Calculations with LAMMPS at the EAM level supply the mean nearest-neighbour distance, elastic constant C12 and shear modulus of the 15 crystals that contain silver assembled in the table.

```
crystal,structure,mean nearest-neighbour distance (Å),C12 (GPa),shear modulus (GPa)
Co2CuAg,P3m1,2.53,119.60,40.4
Co5CuAg2,P3m1,2.55,127.53,44.3
CoCu5Ag2,P3m1,2.58,110.12,28.4
Co3AgW2,R-3m,2.58,168.05,79.2
AgMo3,Pm-3n,2.62,154.05,113.5
AlCu2Ag,R3m,2.63,91.58,31.4
Cu4Ag5,I4/mmm,2.67,70.19,35.2
TiCo2Ag,P-6m2,2.68,118.53,46.9
AlCoAg,P3m1,2.68,102.78,46.5
CoAg2,I4/mmm,2.70,73.23,47.0
AlCuAg,P3m1,2.72,95.32,37.2
AgPt3,Cu3Au type,2.77,228.29,64.9
Ag6AuPd,P4/mmm,2.85,99.63,35.5
Ag6Au,R-3,2.86,82.77,32.1
Ta7Ag,Im-3m,2.87,139.19,63.4
```

On the whole, the elastic constant C12 and the shear modulus rise together: where the elastic constant C12 is higher, the shear modulus is usually higher too. One departure from the trend concerns CoCu5Ag2 and CoAg2. Although the elastic constant C12 of CoCu5Ag2 is higher, at 110.12 GPa compared with 73.23 GPa, its shear modulus is lower, 28.4 GPa against 47.0 GPa. At one end of the range of elastic constants C12 stands AgPt3 with 228.29 GPa, at the other Cu4Ag5 with 70.19 GPa.